## Computed band gaps for a set of crystals of three elements

The following table lists 12 crystals of three elements together with their band gaps, values that were obtained from WC calculations carried out in GPAW 26.7.0. Structural relaxation had been performed earlier with PBEsol, and the resulting crystal structures were used as they were. The mean atomic mass requires no calculation, since it is fixed by the chemical formula alone.

```
crystal            mean atomic mass (u)  band gap (eV)
Ir4SiGe (P-6m2)                     145           0.00
AuPtSn8 (C222)                      134           0.00
Pt4BC (I4/mmm)                      134           0.00
CsPbBr3 (Amm2)                      116           1.58
Ge3PbSe4 (Cm)                        93           0.15
ScAuO2 (P6_3/mmc)                    68           1.82
LiSbS2 (C2/c)                        48           0.00
HfSi2N3 (I4/mmm)                     46           0.00
Sc3InN4 (Pm-3m)                      38           0.36
MgZnO2 (R3m)                         30           1.61
ScNbF8 (Amm2)                        29           4.21
Al3GaO6 (R32)                        25           4.65
```

The mean atomic mass and the band gap tend to run in opposite directions here: a higher mean atomic mass usually goes together with a smaller band gap. The comparison between CsPbBr3 and HfSi2N3 does not fit this picture. The mean atomic mass of CsPbBr3 is 116 u, higher than the 46 u of HfSi2N3, but the band gap of CsPbBr3 is larger, at 1.58 eV compared with 0.00 eV.

The comparison of ScAuO2 with Sc3InN4 gives a further exception. Here the higher mean atomic mass belongs to ScAuO2 (68 u, against 38 u for Sc3InN4), while the band gap of ScAuO2, at 1.82 eV, is larger than the 0.36 eV found for Sc3InN4. Taken as a group, the 3 crystals that contain oxygen show a mean band gap of 2.69 eV, compared with 0.70 eV for the others.